# Calculated net spin moments per atom of crystals of space group C2/m

For 18 crystals of space group C2/m, we report the net spin moments per atom as obtained from calculations with r2SCAN, run in the unnamed code. The crystal structures used here had already been relaxed with PBEsol before these calculations were run. The mean atomic mass is included for reference and comes from the formula, not from the calculations.

```
crystal      net moment per atom (μB)  mean atomic mass (u)
Ti2CrN3                         0.242                  31.6
TaV2CrC4                        0.159                  47.9
Nb3CrN4                         0.325                  48.3
GdGaO3                          1.400                  55.0
CsCrCl3                         0.800                  58.3
Cs2CrFeCl6                      0.756                  58.6
HfVSn2S8                        0.084                  60.3
Mn3As2                          1.657                  62.9
Ni7Pd                           0.699                  64.7
Ni5Pd                           0.680                  66.6
Eu3Zn6As4P2                     1.399                  80.7
FePd                            1.677                  81.1
Ni8Pd3Pt                        0.651                  82.0
MnCoSb6                         0.250                 105.6
Cd13Fe                          0.141                 108.4
MnRhSb6                         0.250                 111.1
NiPt2Ir2                        0.191                 166.7
FeHg13                          0.209                 190.3
```

Among the crystals listed, the largest net spin moment per atom belongs to FePd (1.677 μB) and the smallest net spin moment per atom to HfVSn2S8 (0.084 μB). There is no evident connection between the net spin moment per atom and the mean atomic mass of the crystals listed here.